**Table of density, volume per atom and minimum direct gap for crystals of space group C2/m**

What follows is a table of density, volume per atom and minimum direct gap for 9 crystals of space group C2/m, computed with CP2K at the optB88-vdW level. The column with the mean atomic mass is taken from the formula of each crystal rather than from the calculations.

| crystal | mean atomic mass (u) | density (g/cm³) | volume per atom (Å³) | minimum direct gap (eV) |
|---|---|---|---|---|
| Sc2Ge2O7 | 32 | 4.1 | 12.7 | 4.254 |
| Sr2HfSnO6 | 57 | 6.9 | 13.8 | 3.903 |
| Si3GeO8 | 24 | 4.7 | 8.4 | 3.483 |
| Si3SnO8 | 28 | 5.1 | 9.0 | 3.037 |
| Hf2SnS6 | 74 | 5.4 | 22.9 | 1.164 |
| InSe | 97 | 5.7 | 28.0 | 1.037 |
| LiCuO2 | 26 | 4.4 | 9.7 | 0.950 |
| ZrHfS4 | 66 | 5.0 | 22.2 | 0.829 |
| HfSeS | 97 | 6.7 | 23.8 | 0.715 |

As a rule, though not without exceptions, the crystals whose density is higher are also those whose mean atomic mass is higher. Set against Hf2SnS6, Sr2HfSnO6 breaks the pattern: with 6.9 g/cm³ its density is higher than the 5.4 g/cm³ of Hf2SnS6, but with 57 u its mean atomic mass is lower than the 74 u of Hf2SnS6. Density is the mean atomic mass divided by the volume per atom, so Hf2SnS6 can be less dense than Sr2HfSnO6 while having heavier atoms, provided those atoms take up enough room. This is the case here, with a volume per atom of 22.9 Å³ for Hf2SnS6 against 13.8 Å³ for Sr2HfSnO6. For the 4 crystals that contain hafnium, the mean density comes to 6.0 g/cm³, against 4.8 g/cm³ for the other entries.